This memo reports electron affinity, band gap and ionisation energy for 7 single layers. All values come from RPBE calculations in PySCF. Before these runs, PBEsol relaxes each crystal structure.

| crystal | electron affinity (eV) | band gap (eV) | ionisation energy (eV) |
|---|---|---|---|
| WTe2 | 3.327 | 1.25 | 4.572 |
| W2MoTe6 | 3.442 | 1.20 | 4.640 |
| Ti2SeS3 | 5.822 | 0.45 | 6.276 |
| WMo2Te6 | 3.537 | 1.17 | 4.708 |
| PdPtTe2S2 | 3.679 | 1.07 | 4.750 |
| PdPtSe2S2 | 3.904 | 1.20 | 5.109 |
| MoTe2 | 3.559 | 1.22 | 4.775 |

Crystals with a larger band gap mostly have a smaller electron affinity. Compare PdPtSe2S2 and WMo2Te6. The band gap of PdPtSe2S2 is larger, 1.20 eV against 1.17 eV, yet its electron affinity of 3.904 eV is larger than the 3.537 eV of WMo2Te6. The band gap ranges from 0.45 eV for Ti2SeS3 up to 1.25 eV for WTe2. For the 3 crystals that contain sulfur, the band gap averages 0.91 eV. The rest average 1.21 eV.